## Density of states near the Fermi level, net spin moment per atom and degree of spin polarisation near the Fermi level across a set of crystals that contain manganese

The table gives calculated values of the density of states near the Fermi level, net spin moment per atom and degree of spin polarisation near the Fermi level for 8 crystals that contain manganese. The calculations were done in FLEUR with WC. A separate method, PBE, was used to relax the crystal structures before these calculations were made. Unlike the other columns, the mean atomic mass was not calculated in the runs but simply worked out from the formula.

| crystal | DOS within 0.2 eV of the Fermi level (states/eV per atom) | mean atomic mass (u) | net moment per atom (μB) | degree of spin polarisation (%) |
|---|---|---|---|---|
| MnCrS2 (P4/mmm) | 0.53 | 42.76 | 2.1 | 29 |
| MnCrSe2 (P4/mmm) | 0.48 | 66.22 | 2.1 | 35 |
| Mn2PI (P-6m2) | 0.77 | 66.94 | 1.9 | 8 |
| MnCrTe2 (P4/mmm) | 0.51 | 90.53 | 2.1 | 25 |
| MnPd3 (I4/mmm) | 0.90 | 93.55 | 1.2 | 0 |
| Mn2NiAuSb2 (R3m) | 0.24 | 101.51 | 1.5 | 47 |
| Ta2MnFe (P4/mmm) | 0.66 | 118.17 | 0.2 | 58 |
| MnPt3 (Cu3Au type) | 0.83 | 160.04 | 1.1 | 25 |

Crystals with a higher degree of spin polarisation near the Fermi level mostly have a lower density of states near the Fermi level, although this is a tendency and not a strict rule. Ta2MnFe departs from this tendency: its degree of spin polarisation near the Fermi level is higher than that of MnCrSe2 (58 % against 35 %), yet its density of states near the Fermi level is higher (0.66 states/eV per atom against 0.48 states/eV per atom). The series MnCrS2 29 %, MnCrSe2 35 %, MnCrTe2 25 % changes only one element, which moves down a group of the periodic table. The degree of spin polarisation near the Fermi level does not change in a single direction along it. Ta2MnFe has the highest degree of spin polarisation near the Fermi level in the table (58 %), while the lowest degree of spin polarisation near the Fermi level belongs to MnPd3 (0 %).